## A table of change in volume per atom and distance to the site's neighbours for point defects in crystals that contain aluminium

Each row of the table below is one of 15 point defects in crystals that contain aluminium. The columns give the change in volume per atom and distance to the site's neighbours, which we calculated with rSCAN in VASP 6.6.1.

| crystal | crystal structure | defect | change in volume (%) | mean distance to neighbours (Å) |
|---|---|---|---|---|
| LiAl2Pd | Heusler | Mn-doped, cell of 32 atoms | -0.685 | 2.5446 |
| AlGaPN | R3m | 25% Mg | -0.438 | 1.9589 |
| AlGaIn2As4 | R3m | Si-doped, cell of 32 atoms | 0.398 | 2.4505 |
| HfAl3 | I4/mmm | 25% Zr | 0.541 | 2.8924 |
| Al4SbAs2P | Pmm2 | Se-doped, cell of 32 atoms | 0.588 | 2.5609 |
| AlBSb2 | R3m | Pb-doped, cell of 28 atoms | 2.149 | 2.8278 |
| Sc2AlN3 | P2/m | 16.7% C | 2.184 | 2.2143 |
| AlTlAsP | P3m1 | 25% Sn | 2.237 | 2.8223 |
| Al3CuPt | P-3m1 | Pb-doped, cell of 30 atoms | 2.580 | 2.9034 |
| Nb3Al | Pm-3n | 16.7% Zr | 2.996 | 3.0683 |
| AlFe3 | Cu3Au type | 16.7% Pd | 4.789 | 2.6138 |
| ScAl2InN4 | I-4 | 25% Cd, −1% biaxial strain in the (001) plane | 5.350 | 2.2055 |
| Ti2AlCu | Cmmm | 25% Zr | 5.423 | 2.8240 |
| Al6GaN7 | R3m | 16.7% Hg | 7.318 | 2.2727 |
| ScAlGaN3 | P3m1 | 16.7% S | 11.090 | 2.3608 |

The largest change in volume per atom in the table belonged to ScAlGaN3 with 16.7% S, with 11.090 %, and the smallest to Mn-doped LiAl2Pd, with -0.685 %. We also compared the change in volume per atom with the distance to the site's neighbours, but in this table the two showed no clear relation. A close look at ScAl2InN4 with 25% Cd and Ti2AlCu with 25% Zr was useful. Their change in volume per atom was almost equal, 5.350 % and 5.423 %, yet the distance to the site's neighbours was 2.2055 Å for ScAl2InN4 with 25% Cd and 2.8240 Å for Ti2AlCu with 25% Zr. It was also useful to average by group. For the 3 crystals that contain scandium, the mean change in volume per atom came to 6.208 %, compared with 2.325 % for the remaining crystals.